Calculated ionisation energy and mean nearest-neighbour distance of films with (11-20) faces

Listed below are 9 films with (11-20) faces. For each, the ionisation energy and mean nearest-neighbour distance were calculated with r2SCAN, using the unnamed plane-wave code.

| crystal | crystal structure | film | ionisation energy (eV) | mean nearest-neighbour distance (Å) |
|---|---|---|---|---|
| In2S3(11-20) | R-3c | 9.9 Å | 6.430 | 2.526 |
| InN(11-20) | wurtzite | 10.7 Å | 5.425 | 2.119 |
| Zn2BeTeSe2(11-20) | P3m1 | 4.0 Å | 6.042 | 2.297 |
| K4ZnP2(11-20) | R-3m | 5.7 Å | 1.957 | 2.726 |
| K2PtC2(11-20) | P-3m1 | 10.2 Å | 2.214 | 2.028 |
| ScIn3C3(11-20) | P-6m2 | 5.7 Å | 4.507 | 2.147 |
| GaIn2P3(11-20) | P3m1 | 10.1 Å | 5.449 | 2.437 |
| Ga2SbAs(11-20) | P3m1 | 6.3 Å | 5.245 | 2.486 |
| GaSb(11-20) | wurtzite | 10.7 Å | 4.906 | 2.634 |

No clear link between the mean nearest-neighbour distance and the ionisation energy appears in these data.